Calculated minimum direct gaps for 9 crystals of space group Pnma (LDA, GPAW 26.7.0). Geometries: taken from a prior relaxation with PBE. The mean atomic mass needs no calculation beyond the formula.

```
crystal  mean atomic mass (u)  minimum direct gap (eV)
CsPbI3                    144                     2.38
CsPbBr3                   116                     2.77
CsBaBr3                   102                     4.16
CsPbCl3                    89                     3.25
BiF3                       66                     4.44
GaInO3                     47                     1.41
SrF2                       42                     6.62
AlGaO3                     29                     2.36
TiO2                       27                     3.08
```

SrF2 has the largest minimum direct gap, at 6.62 eV. GaInO3 has the smallest, at 1.41 eV. No clear trend links the mean atomic mass to the minimum direct gap here. Replacing one element by the next one down its group lowers the minimum direct gap each time: CsPbCl3 3.25 eV, CsPbBr3 2.77 eV, CsPbI3 2.38 eV.